# Calculated surface energy and density of states near the Fermi level for films that contain titanium

We use the unnamed code to calculate, with r2SCAN, the surface energy and density of states near the Fermi level of 15 films that contain titanium. The table collects the results.

```
crystal          crystal structure    film  surface energy (J/m²)  DOS within 0.2 eV of the Fermi level (states/eV per atom)
TiTaNb2C4(110)                P4mm   8.8 Å                  1.554                                                       0.28
ZrTiSi3Ge(100)                  C2   8.7 Å                  1.511                                                       0.42
Ti2Mo2CN(100)                I-4m2   6.4 Å                  2.051                                                       0.72
Ti2O3(0001)                   R-3c   9.3 Å                  1.843                                                       1.00
TiNbC2(110)                 P4/mmm  11.0 Å                  1.602                                                       0.32
HfTi5N6(100)                  C2/m  19.4 Å                  1.804                                                       0.42
Hf2TiC3(110)                I4/mmm   4.5 Å                  1.859                                                       0.12
HfTiCN(11-20)                  R3m   7.8 Å                  3.293                                                       0.27
Ti2SiC(010)                 Pmc2_1   9.4 Å                  2.265                                                       0.57
Ti3Al2Mo(10-10)              P-3m1  11.6 Å                  2.418                                                       0.65
Ti2SiGe(010)                  C2/m   5.5 Å                  1.709                                                       0.81
TiNiGe2(100)                Pmn2_1   9.8 Å                  1.160                                                       0.50
ZrTi2O(100)                   Cmmm   4.7 Å                  1.908                                                       1.04
TiNiSi4(11-20)                R-3m   9.1 Å                  1.550                                                       0.38
TiC(001)                 rock salt   8.6 Å                  1.819                                                       0.16
```

Knowing the surface energy of a crystal in this table tells us little about its density of states near the Fermi level.